**Volume per atom and formation energy for a set of crystals of three elements**

This table lists the volume per atom and formation energy of 14 crystals of three elements, which I calculated with PBE in VASP. Unlike the other columns, the mean atomic mass needs no calculation beyond the formula.

| crystal | structure | volume per atom (Å³) | formation energy (eV/atom) | mean atomic mass (u) |
|---|---|---|---|---|
| Ga2InN3 | I4/mmm | 11.01 | 0.18 | 49.38 |
| V4InC3 | P6_3/mmc | 11.14 | -0.48 | 44.33 |
| TaIrO4 | Cmmm | 11.58 | -1.79 | 72.86 |
| Nb3Co12W | P4/mmm | 11.86 | -0.15 | 73.11 |
| V2Ru21B6 | Fm-3m | 12.33 | -0.13 | 78.94 |
| MnCo3Ge2 | Pnma | 12.38 | -0.14 | 62.83 |
| HfSn3O8 | C2/m | 12.66 | -2.10 | 55.22 |
| W3MoSi8 | P2/m | 13.66 | -0.38 | 72.68 |
| HfTaAl2 | P3m1 | 18.47 | -0.01 | 103.35 |
| Zr4CoAg | I422 | 19.80 | -0.07 | 88.62 |
| LaCoSb | P6_3/mmc | 23.91 | -0.63 | 106.53 |
| Y3SbAs2 | Immm | 26.41 | -1.41 | 89.72 |
| GaIn3As4 | Cm | 28.10 | -0.24 | 89.23 |
| NaTlI2 | P4/mmm | 36.42 | -0.97 | 120.29 |

The volume per atom ranges from 11.01 Å³ for Ga2InN3 up to 36.42 Å³ for NaTlI2. Crystals with a larger volume per atom mostly have a higher mean atomic mass as well. This does not hold for HfSn3O8 and TaIrO4: HfSn3O8 has the larger volume per atom of the two, 12.66 Å³ against 11.58 Å³, and still the lower mean atomic mass, 55.22 u against 72.86 u. As is usual for PBE, the volumes are slightly larger than measured and the densities correspondingly slightly lower.